**Calculated lattice parameter a and density for crystals with the fcc structure**

For 8 crystals with the fcc structure, the lattice parameter a and density were calculated with RPBE in VASP. The results are given below.

| crystal | a (Å) | density (g/cm³) |
|---|---|---|
| V | 3.85 | 5.93 |
| Pt | 3.99 | 20.44 |
| Hf | 4.52 | 12.82 |
| Rb | 7.39 | 1.40 |
| As | 4.29 | 6.30 |
| Ru | 3.83 | 11.95 |
| Ta | 4.25 | 15.68 |
| Rh | 3.85 | 11.95 |

The density ranges from 1.40 g/cm³ for Rb to 20.44 g/cm³ for Pt. The data give no clear connection between lattice parameter a and density. The lattice parameter a is almost equal for As and Ta, at 4.29 Å and 4.25 Å. Their density differs clearly, with 6.30 g/cm³ against 15.68 g/cm³.